For 16 films that contain magnesium we tabulate the mean nearest-neighbour distance and surface energy. These are computed results, obtained with PBE using VASP.

| crystal | crystal structure | film | mean nearest-neighbour distance (Å) | surface energy (J/m²) |
|---|---|---|---|---|
| MgHg2(110) | I4/mmm | 5.5 Å | 2.9889 | 0.288 |
| MgPtO2(11-20) | R-3m | 5.9 Å | 1.9500 | 0.924 |
| MgZn3O4(010) | Cm | 4.9 Å | 1.9197 | 1.035 |
| Mg5CdO6(100) | C2/m | 9.2 Å | 2.0822 | 2.160 |
| Mg3Bi2(11-20) | P-3m1 | 7.1 Å | 2.9577 | 0.462 |
| MgMnS2(010) | Cm | 3.6 Å | 2.3860 | 0.348 |
| MgCu2O3(010) | Pmmn | 9.5 Å | 1.9657 | 1.209 |
| Mg2SeS(11-20) | P3m1 | 4.1 Å | 2.4150 | 0.400 |
| Mg3Br4F2(100) | I4/mmm | 3.9 Å | 2.2574 | 0.259 |
| Mg2ZnO3(010) | Immm | 6.4 Å | 2.1188 | 0.788 |
| MgBe3O4(010) | Cm | 5.7 Å | 1.6179 | 0.827 |
| MgZrN2(11-20) | R-3m | 4.8 Å | 2.1690 | 2.745 |
| MgF2(100) | rutile | 9.4 Å | 1.9685 | 0.668 |
| MgZnO2(11-20) | R3m | 4.9 Å | 1.9052 | 1.126 |
| MgCd4TeS4(100) | I-4m2 | 8.6 Å | 2.5226 | 0.314 |
| MgCdSeS(11-20) | P3m1 | 6.3 Å | 2.4866 | 0.370 |

The highest surface energy in the table belongs to MgZrN2(11-20), at 2.745 J/m², and the lowest to Mg3Br4F2(100), at 0.259 J/m². There is a tendency, rather than a strict rule, for a larger mean nearest-neighbour distance to accompany a lower surface energy. One case running against this is MgZrN2(11-20), whose mean nearest-neighbour distance (2.1690 Å) exceeds that of MgBe3O4(010) (1.6179 Å) while its surface energy (2.745 J/m²) is higher than that of MgBe3O4(010) (0.827 J/m²). With mean nearest-neighbour distances of 2.0822 Å and 2.1188 Å, Mg5CdO6(100) and Mg2ZnO3(010) are close in this respect, yet the surface energy is 2.160 J/m² for the one and 0.788 J/m² for the other. If we separate out the 4 crystals that contain sulfur, their mean surface energy comes to 0.358 J/m², compared with 1.041 J/m² for the rest.